Table of density and volume per atom for crystals of the CdI2 type

The table below lists the density and volume per atom of 8 crystals of the CdI2 type, calculated with revPBE+D3(BJ) in GPAW. The column with the mean atomic mass was not calculated in the simulations but taken from the formula of each crystal.

\begin{tabular}{lrrr}
\hline
crystal & density (g/cm³) & volume per atom (Å³) & mean atomic mass (u) \\
\hline
PtSe2 & 10.17 & 19.2 & 118 \\
SnSe2 & 6.13 & 25.0 & 92 \\
PtS2 & 8.74 & 16.4 & 86 \\
TaS2 & 7.68 & 17.7 & 82 \\
TiSe2 & 5.78 & 19.7 & 69 \\
SnS2 & 4.66 & 21.7 & 61 \\
ZrS2 & 4.10 & 20.9 & 52 \\
TiS2 & 3.62 & 17.1 & 37 \\
\hline
\end{tabular}

The largest volume per atom in the table belongs to SnSe2 and the smallest volume per atom to PtS2. The density does not follow the volume per atom in any clear way here. Recall that density is mean atomic mass over volume per atom. If the mass is given in u and the volume in Å³, a factor of 1.6605 converts the result to g/cm³. If you split the table into the 5 crystals that contain sulfur and the rest, the mean volume per atom is 18.8 Å³ for the first group and 21.3 Å³ for the second.